Here is what I got for 10 films with (110) faces that contain bismuth. The table lists their density of states near the Fermi level and surface energy, all calculated with PBE in GPAW.

| crystal | crystal structure | film | DOS within 0.2 eV of the Fermi level (states/eV per atom) | surface energy (J/m²) |
|---|---|---|---|---|
| TlBi(110) | zinc blende | 7.4 Å | 0.20 | 0.21 |
| PdBiSb(110) | P-1 | 9.4 Å | 0.51 | 0.48 |
| PbBi(110) | P4/mmm | 15.0 Å | 0.64 | 0.39 |
| PdBi2(110) | C2/m | 8.2 Å | 0.48 | 0.63 |
| YRuBi(110) | half-Heusler | 7.1 Å | 1.01 | 0.88 |
| Sr2SnBiP2(110) | P4mm | 12.6 Å | 0.32 | 0.33 |
| Ba2InBi(110) | Amm2 | 3.6 Å | 0.78 | 0.40 |
| In2Ni3Bi2(110) | C2/m | 7.9 Å | 0.60 | 0.80 |
| NaBi(110) | P4/mmm | 4.9 Å | 0.34 | 0.23 |
| GaBi(110) | zinc blende | 6.8 Å | 0.13 | 0.34 |

The surface energy ranges from 0.21 J/m² for TlBi(110) up to 0.88 J/m² for YRuBi(110). As a rough trend, the entries with a higher density of states near the Fermi level also have a higher surface energy. It doesn't hold for every pair. For PbBi(110) I get a density of states near the Fermi level of 0.64 states/eV per atom and a surface energy of 0.39 J/m², for PdBi2(110) a density of states near the Fermi level of 0.48 states/eV per atom and a surface energy of 0.63 J/m², so PbBi(110) has the higher density of states near the Fermi level but its surface energy is lower.